Calculations with PBE+D3 in CP2K have given us the band gap, density, formation energy and volume per atom of 10 crystals that contain chlorine, which are set out in the table below.

```
crystal        structure  band gap (eV)  density (g/cm³)  formation energy (eV/atom)  volume per atom (Å³)
Li2ZnCl4          spinel            4.3              2.7                       -1.68                 19.52
Zn3Bi2S2Cl8         C2/m            2.5              4.4                       -0.97                 24.43
Bi4PClO4            C2/m            0.3              8.3                       -0.79                 19.42
CsRbIn2BrCl5        Imm2            1.1              3.4                       -1.66                 33.96
Cs3RbBr2Cl2       I4/mmm            4.3              3.2                       -2.06                 47.08
LiAlCl4            P-4m2            1.6              2.4                       -1.45                 20.12
Na2CdCl4            Pbam            3.6              3.0                       -1.68                 23.87
Hg3Bi2S2Cl8         C2/m            2.8              5.5                       -0.81                 27.45
Cs2Pb2I3Br2Cl       Fmmm            1.3              4.6                       -1.49                 45.66
Cs2GeSnBr4Cl2       Pmmm            0.4              3.9                       -1.47                 35.84
```

There is a general tendency for the formation energy to be higher where the density is higher, even if not every crystal follows it. The comparison between CsRbIn2BrCl5 and LiAlCl4 runs the other way. Although the density of CsRbIn2BrCl5 is higher, at 3.4 g/cm³ against 2.4 g/cm³, its formation energy is lower, at -1.66 eV/atom against -1.45 eV/atom.

Calculations with PBE+D3 typically underestimate band gaps relative to measurement.